For 10 crystals of three elements we calculated the elastic constant C12 and mean nearest-neighbour distance with MACE-MPA-0, using MACE, and the results are collected in the following table.

| crystal | C12 (GPa) | mean nearest-neighbour distance (Å) |
|---|---|---|
| Sc2AlN3 (I4/mmm) | 62 | 2.1272 |
| Mn2CoNi (P4/mmm) | 143 | 2.5113 |
| CoPdGe (P3m1) | 106 | 2.4746 |
| AlInS3 (R32) | 71 | 2.4684 |
| La5LuO9 (R3) | 114 | 2.3522 |
| Hf2Al3Rh (R-3m) | 85 | 2.7176 |
| Zn4As2Se (P-6m2) | 46 | 2.4138 |
| Ti4GeC3 (P-43m) | 102 | 2.1151 |
| ScInN2 (P4/mmm) | 76 | 2.3031 |
| SrPdO2 (P4/mmm) | 119 | 2.2075 |

Hf2Al3Rh has the largest mean nearest-neighbour distance here, 2.7176 Å, while Ti4GeC3 has the smallest mean nearest-neighbour distance, 2.1151 Å. In this table the elastic constant C12 and the mean nearest-neighbour distance are not related in any clear way.